## Crystals that contain aluminium: volume per atom and density

I ran PET-OMat-S calculations in UPET for 13 crystals that contain aluminium. The table gives their volume per atom and density. The mean atomic mass was not calculated. It is read off from the formula of each crystal.

| crystal | structure | mean atomic mass (u) | volume per atom (Å³) | density (g/cm³) |
|---|---|---|---|---|
| AlGa3Sb4 | P3m1 | 90.40 | 30.1 | 4.987 |
| AlInAsP | Pmn2_1 | 61.92 | 24.9 | 4.137 |
| Al2Ga3InAs6 | Pm | 68.96 | 24.6 | 4.648 |
| Al4GaAsP4 | Cm | 37.65 | 21.4 | 2.924 |
| Al3BAs4 | Cm | 48.93 | 21.1 | 3.858 |
| Al2AuPt | P2_1/c | 111.50 | 16.8 | 10.998 |
| Nb2AlCu | Pmmm | 69.09 | 16.0 | 7.150 |
| Ti5Al10Rh | P4mm | 38.25 | 15.7 | 4.038 |
| InAlN2 | P-3m1 | 42.45 | 13.0 | 5.442 |
| Al2CoCu | Cmme | 44.11 | 12.5 | 5.850 |
| ScAlIn2O6 | R3 | 39.76 | 11.7 | 5.645 |
| Ca4Mn2Al2O11 | P4/mmm | 26.32 | 11.2 | 3.896 |
| GaAlN2 | P-3m1 | 31.18 | 10.8 | 4.784 |

Crystals with a higher mean atomic mass mostly have a larger volume per atom as well. It is a tendency, not a strict rule. Al2AuPt is one case that doesn't fit. Its mean atomic mass of 111.50 u is higher than the 61.92 u of AlInAsP. Its volume per atom of 16.8 Å³ is smaller than the 24.9 Å³ of AlInAsP. A further case is Al2CoCu next to Al4GaAsP4. The mean atomic mass is 44.11 u for Al2CoCu and 37.65 u for Al4GaAsP4, which makes it higher for Al2CoCu. The volume per atom of Al2CoCu, at 12.5 Å³, is still smaller than that of Al4GaAsP4, at 21.4 Å³. The largest volume per atom belongs to AlGa3Sb4, with 30.1 Å³. The smallest belongs to GaAlN2, with 10.8 Å³. With 68.96 u and 69.09 u, Al2Ga3InAs6 and Nb2AlCu are close in mean atomic mass. In volume per atom they are not, at 24.6 Å³ against 16.0 Å³.